Calculated mean nearest-neighbour distances of crystals of four elements

Using SevenNet with SevenNet-0, the mean nearest-neighbour distances were calculated for 10 crystals of four elements, and the results are gathered in the table. Unlike the other columns, the mean atomic mass comes from the formula alone rather than from the calculations.

| crystal | structure | mean nearest-neighbour distance (Å) | mean atomic mass (u) |
|---|---|---|---|
| Mg3CdH6F2 | Amm2 | 1.929 | 19.11 |
| KNa2VF6 | Fm-3m | 2.248 | 25.00 |
| YSc4Ga2N7 | Cm | 2.169 | 36.16 |
| Al5CoNi2Ru | Pmm2 | 2.404 | 45.81 |
| Sr2NbRuO6 | I4/m | 2.142 | 46.52 |
| Ba2TiRuO6 | Amm2 | 2.140 | 51.96 |
| Sr6CSN2 | P4/mmm | 2.720 | 59.78 |
| Be3AlBi2P | P-6m2 | 2.368 | 71.85 |
| MgZnSn2As4 | I-42m | 2.560 | 78.35 |
| Hg2Pb2Te3Se | Cm | 2.847 | 159.67 |

The largest mean nearest-neighbour distance in the table belongs to Hg2Pb2Te3Se (2.847 Å), and the smallest to Mg3CdH6F2 (1.929 Å). There is a general trend for the mean atomic mass to be higher where the mean nearest-neighbour distance is larger. KNa2VF6 does not fit this tendency: its mean nearest-neighbour distance is larger than that of Ba2TiRuO6 (2.248 Å against 2.140 Å), yet its mean atomic mass is lower (25.00 u against 51.96 u).